**Calculation of Debye temperature and bulk modulus for crystals that contain cadmium**

For 7 crystals that contain cadmium, the Debye temperature and bulk modulus were calculated with Stillinger-Weber using LAMMPS, and the values are given below. No conclusion can be drawn from such calculations as to whether each of these crystals can be made, and some have been described only on paper.

```
crystal	structure	elastic Debye temperature (K)	bulk modulus (GPa)
Cd6TeS5	C2	297.02	58
Zn2CdHg2S5	Imm2	257.20	73
ZnCdHg2S4	Amm2	243.41	67
Cd6Te3SeS2	P31m	228.91	48
CdHg3TeS3	P3m1	195.08	58
Cd2Hg3Te4Se	Imm2	160.56	44
CdHg2Te3	Imm2	153.08	42
```

The highest Debye temperature in the table is found for Cd6TeS5 (297.02 K), the lowest for CdHg2Te3 (153.08 K). Crystals with a higher Debye temperature tend to have a higher bulk modulus as well. Against the trend, a higher Debye temperature is found for Cd6TeS5 than for ZnCdHg2S4 (297.02 K and 243.41 K), whereas the bulk modulus of Cd6TeS5 is lower: 58 GPa, compared with 67 GPa.